Calculations with WC in SIESTA 5.4.2 gave the change in volume per atom, density of states near the Fermi level and distance to the site's neighbours of 6 point defects in crystals that contain carbon. The table shows the results.

| crystal | crystal structure | defect | change in volume (%) | DOS within 0.4 eV of the Fermi level (states/eV per atom) | mean distance to neighbours (Å) |
|---|---|---|---|---|---|
| MoSi2C3 | P3m1 | 12.5% Sb | 3.4 | 0.375 | 2.10 |
| WSiC2 | P3m1 | 12.5% In | 1.8 | 0.361 | 2.18 |
| Ge8Pb3C | Pm | 12.5% P | −4.6 | 0.347 | 2.42 |
| Ta3Nb2C5 | I4/mmm | 20% B | 1.5 | 0.332 | 2.25 |
| MoC | WC type | 25% Mn | −5.4 | 0.309 | 2.13 |
| Si2GeC | Pmm2 | 6.25% P | −0.3 | 0.159 | 2.31 |

In this table, the density of states near the Fermi level of MoSi2C3 with 12.5% Sb is the highest, at 0.375 states/eV per atom. That of Si2GeC with 6.25% P is the lowest, at 0.159 states/eV per atom. There is a trend between the change in volume per atom and the density of states near the Fermi level. Crystals with a larger change in volume per atom mostly show a higher density of states near the Fermi level. An exception is Ta3Nb2C5 with 20% B. Its change in volume per atom of 1.5 % is larger than the −4.6 % of Ge8Pb3C with 12.5% P. Its density of states near the Fermi level of 0.332 states/eV per atom is lower than the 0.347 states/eV per atom of Ge8Pb3C with 12.5% P.